# Results for crystals of space group P321: mean nearest-neighbour distance and band gap

Calculations with PBEsol in Quantum ESPRESSO gave the mean nearest-neighbour distance and band gap listed here for 7 crystals of space group P321.

| crystal | mean nearest-neighbour distance (Å) | band gap (eV) |
|---|---|---|
| Ta3NbV2N6 | 2.05 | 0.00 |
| Zr3Hf3O2 | 2.24 | 0.00 |
| Cs3Sb2Cl9 | 2.82 | 2.16 |
| CaH12I2O6 | 1.21 | 3.31 |
| HfTiO4 | 1.86 | 3.59 |
| CaH12Br2O6 | 1.19 | 4.15 |
| CaH12Cl2O6 | 1.17 | 5.06 |

On the whole, the mean nearest-neighbour distance fell as the band gap rose, though not in every case. One exception was Cs3Sb2Cl9: its band gap was larger than that of Ta3NbV2N6 (2.16 eV against 0.00 eV), yet its mean nearest-neighbour distance was larger (2.82 Å against 2.05 Å). Cs3Sb2Cl9 had the largest mean nearest-neighbour distance, 2.82 Å, and CaH12Cl2O6 the smallest, 1.17 Å. Along CaH12Cl2O6 1.17 Å, CaH12Br2O6 1.19 Å, CaH12I2O6 1.21 Å, with one element stepping down its group, each step raised the mean nearest-neighbour distance.

Measured band gaps are usually larger than those obtained with PBEsol.